## The minimum direct gaps of crystals that contain gallium

Using LDA in PySCF, we calculated the minimum direct gaps of 8 crystals that contain gallium, and the results are collected in the table below. The crystal structures had already been relaxed with r2SCAN before these calculations were made. The figure for mean atomic mass is no product of the calculations: the formula fixes it.

```
crystal                mean atomic mass (u)  minimum direct gap (eV)
GaN (NiAs type)                        41.9                    1.640
GaN (P4_2/mnm)                         41.9                    1.870
GaN (rock salt)                        41.9                    2.803
Ga4As3P (P-43m)                        66.8                    0.552
GaTlSe2 (I4/mcm)                      108.0                    0.286
NbGaPt (half-Heusler)                 119.2                    0.556
ZrGaAu (half-Heusler)                 119.3                    0.613
GaTlTe2 (I4/mcm)                      132.3                    0.401
```

GaN (rock salt) has the largest minimum direct gap in the table, 2.803 eV, and GaTlSe2 the smallest minimum direct gap, 0.286 eV. A higher mean atomic mass tends to go with a smaller minimum direct gap in this table. One pair that breaks the pattern is ZrGaAu and Ga4As3P. Although ZrGaAu has a higher mean atomic mass (119.3 u, compared with 66.8 u for Ga4As3P), its minimum direct gap is larger (0.613 eV, compared with 0.552 eV). The 3 crystals that contain nitrogen have a mean minimum direct gap of 2.104 eV, against 0.482 eV for the rest.